**Minimum direct gap, density and mean nearest-neighbour distance of crystals that contain cadmium**

For 12 crystals that contain cadmium, the table gives the minimum direct gap, density and mean nearest-neighbour distance as calculated with PBE in CP2K 2026.2. One column is not a calculated result: the mean atomic mass, which is fixed by the formula.

```
crystal	structure	minimum direct gap (eV)	density (g/cm³)	mean nearest-neighbour distance (Å)	mean atomic mass (u)
Cd5Se3S2	I-4m2	0.63	5.06	2.6242	86.31
Cd4SeS3	Pm	0.83	4.78	2.5859	78.10
ZnCdTeSe	I-4m2	0.23	5.32	2.6263	96.09
Zn7CdS8	P3m1	1.53	4.09	2.3695	51.66
CdPbSe2	P-4m2	1.12	5.61	2.7872	119.39
BaCd2AsP	P4mm	0.55	5.01	2.7983	93.61
SrCd2P2	P-3m1	0.62	5.04	2.7693	74.88
CdHgS2	P3m1	0.15	5.82	2.5918	94.28
Cd3Br4F2	I4/mmm	1.67	4.05	2.4512	77.20
CdCO3	R-3c	3.57	4.72	1.5114	34.48
Cd3Cu2P10	R3m	1.06	4.30	2.3060	51.60
MgCdC2S6	R-3	1.39	2.93	1.9117	35.31
```

BaCd2AsP has the largest mean nearest-neighbour distance in the table, 2.7983 Å, and CdCO3 the smallest, 1.5114 Å. On the whole, the mean nearest-neighbour distance is larger where the mean atomic mass is higher. CdHgS2 goes against this tendency. Its mean atomic mass is higher than that of SrCd2P2 (94.28 u against 74.88 u), yet its mean nearest-neighbour distance, 2.5918 Å, is smaller than the 2.7693 Å of SrCd2P2.